The table lists minimum optical phonon frequency, formation energy, elastic constant C11 and transverse speed of sound for 9 crystals that contain silicon, all calculated with MACE-MPA-0 in MACE.

```
crystal      structure  min. optical phonon at Γ (cm⁻¹)  formation energy (eV/atom)  C11 (GPa)  transverse speed of sound (km/s)
NbSiC2             R3m                           142.35                        0.05      252.9                             3.788
ScSiO             R-3m                           128.49                       −2.15      128.6                             3.720
W2Si3Ge           P4mm                           110.32                       −0.25      478.9                             4.124
ZnBeSi2As4       I-42m                            91.69                       −0.19      108.5                             2.938
FeNiSi4           R-3m                            77.72                       −0.35      222.6                             2.999
Pd3Ru3Si2Ge        P-6                            75.72                       −0.41      284.4                             2.517
LaTiSi          I4_1md                            70.30                       −0.32       83.5                             2.164
ZnSiBi2         P4/mmm                            27.84                        0.37       54.2                             0.866
Si3Pb3N8           P-6                           −97.54                        0.03      100.5                             2.252
```

In most cases, the transverse speed of sound is higher where the minimum optical phonon frequency is higher. Compare NbSiC2 with W2Si3Ge: NbSiC2 has the higher minimum optical phonon frequency, 142.35 cm⁻¹ against 110.32 cm⁻¹, and still its transverse speed of sound (3.788 km/s) is lower than that of W2Si3Ge (4.124 km/s). Where the table gives a phonon frequency below zero, that frequency is in fact imaginary, so the structure cannot be stable in this form.